Sheets that contain tellurium: mean nearest-neighbour distance, energy above the bulk and layer spacing

For 13 sheets that contain tellurium, the mean nearest-neighbour distance, energy above the bulk and layer spacing were computed at the PBE+D3(BJ) level with GPAW. The table gives the results.

| crystal | form | mean nearest-neighbour distance (Å) | energy above the bulk (J/m²) | layer spacing (Å) |
|---|---|---|---|---|
| GaIn3Te2Se2 | 2 layers | 2.6510 | 0.29 | 8.5905 |
| BiTeI | 2 layers | 3.1152 | 0.32 | 6.9027 |
| HfSnTeSe3 | 2 layers | 2.7190 | 0.39 | 6.3156 |
| InBiTeSe2 | 2 layers | 2.8762 | 0.41 | 9.5076 |
| Bi4Te3Se3 | 2 layers | 2.9602 | 0.42 | 9.8635 |
| Bi2TeSe2 | 3 layers | 2.9436 | 0.43 | 9.6832 |
| Zr2TeSe2S | 2 layers | 2.6480 | 0.45 | 6.2651 |
| BiSbTe3 | 3 layers | 3.0532 | 0.47 | 10.0867 |
| Nb4SiTe4 | 2 layers | 2.6770 | 0.50 | 8.8912 |
| ZrTiTe2Se2 | 2 layers | 2.6510 | 0.55 | 6.2977 |
| TaTeSe | 4 layers | 2.6603 | 0.65 | 6.5334 |
| Ni2TeSe | 3 layers | 2.3984 | 0.97 | 5.4883 |
| PtTeS | 4 layers | 2.5365 | 1.09 | 4.7773 |

At the top of the mean nearest-neighbour distance range stands BiTeI with 3.1152 Å. At the bottom stands Ni2TeSe with 2.3984 Å. In most pairs of crystals, the one with the larger layer spacing also has the larger mean nearest-neighbour distance. GaIn3Te2Se2 and HfSnTeSe3 go against this tendency. GaIn3Te2Se2 has the larger layer spacing (8.5905 Å against 6.3156 Å), yet its mean nearest-neighbour distance, 2.6510 Å, is smaller than that of HfSnTeSe3, 2.7190 Å.